Crystals that contain silicon: shear modulus and minimum optical phonon frequency

The following table gives shear modulus and minimum optical phonon frequency for each of 17 crystals that contain silicon, as calculated at the r2SCAN level in the unnamed code.

```json
[
  {"crystal": "SnSiO4", "structure": "F-43m", "shear modulus (GPa)": 24, "min. optical phonon at Γ (cm⁻¹)": -115.3},
  {"crystal": "Si3CO8", "structure": "C2", "shear modulus (GPa)": 55, "min. optical phonon at Γ (cm⁻¹)": 84.1},
  {"crystal": "Fe7RhRe4Si4", "structure": "P-43m", "shear modulus (GPa)": 63, "min. optical phonon at Γ (cm⁻¹)": 53.9},
  {"crystal": "HfVSi2", "structure": "Pmmm", "shear modulus (GPa)": 65, "min. optical phonon at Γ (cm⁻¹)": -84.9},
  {"crystal": "Si3Ge", "structure": "P2/m", "shear modulus (GPa)": 66, "min. optical phonon at Γ (cm⁻¹)": 88.6},
  {"crystal": "Si3Ge", "structure": "P-4m2", "shear modulus (GPa)": 66, "min. optical phonon at Γ (cm⁻¹)": 134.0},
  {"crystal": "Si10GeC", "structure": "Cm", "shear modulus (GPa)": 73, "min. optical phonon at Γ (cm⁻¹)": 111.5},
  {"crystal": "NbNiSi", "structure": "half-Heusler", "shear modulus (GPa)": 79, "min. optical phonon at Γ (cm⁻¹)": 257.1},
  {"crystal": "MgSiN2", "structure": "P3m1", "shear modulus (GPa)": 91, "min. optical phonon at Γ (cm⁻¹)": 219.1},
  {"crystal": "Mg2SiSnO6", "structure": "R3", "shear modulus (GPa)": 103, "min. optical phonon at Γ (cm⁻¹)": 203.3},
  {"crystal": "MgZnSi2O6", "structure": "R3", "shear modulus (GPa)": 110, "min. optical phonon at Γ (cm⁻¹)": 158.2},
  {"crystal": "Mg2SiGeO6", "structure": "R3", "shear modulus (GPa)": 120, "min. optical phonon at Γ (cm⁻¹)": 248.4},
  {"crystal": "TiSi2SnO8", "structure": "Cmmm", "shear modulus (GPa)": 150, "min. optical phonon at Γ (cm⁻¹)": 148.5},
  {"crystal": "Si2GeSnO8", "structure": "Cmmm", "shear modulus (GPa)": 159, "min. optical phonon at Γ (cm⁻¹)": 165.7},
  {"crystal": "WMo2Si6", "structure": "C222", "shear modulus (GPa)": 166, "min. optical phonon at Γ (cm⁻¹)": 176.2},
  {"crystal": "MoSi2", "structure": "I4/mmm", "shear modulus (GPa)": 197, "min. optical phonon at Γ (cm⁻¹)": 279.2},
  {"crystal": "WSi2", "structure": "I4/mmm", "shear modulus (GPa)": 209, "min. optical phonon at Γ (cm⁻¹)": 265.0}
]
```

The highest shear modulus in the table belongs to WSi2, at 209 GPa, and the lowest to SnSiO4, at 24 GPa. When the crystals are compared pairwise, the one with the higher minimum optical phonon frequency mostly has the higher shear modulus too. Against this trend, NbNiSi has a higher minimum optical phonon frequency than TiSi2SnO8 (257.1 cm⁻¹ versus 148.5 cm⁻¹), and still the shear modulus of NbNiSi is lower: 79 GPa against 150 GPa. A further exception appears for MgSiN2 and Si2GeSnO8. Here MgSiN2 has a higher minimum optical phonon frequency, 219.1 cm⁻¹ compared with 165.7 cm⁻¹, but a shear modulus that is lower, 91 GPa compared with 159 GPa. The phonon frequencies below include a sign convention that is worth keeping in mind. An imaginary frequency is written as a negative number, and it shows that the structure is not stable in this form.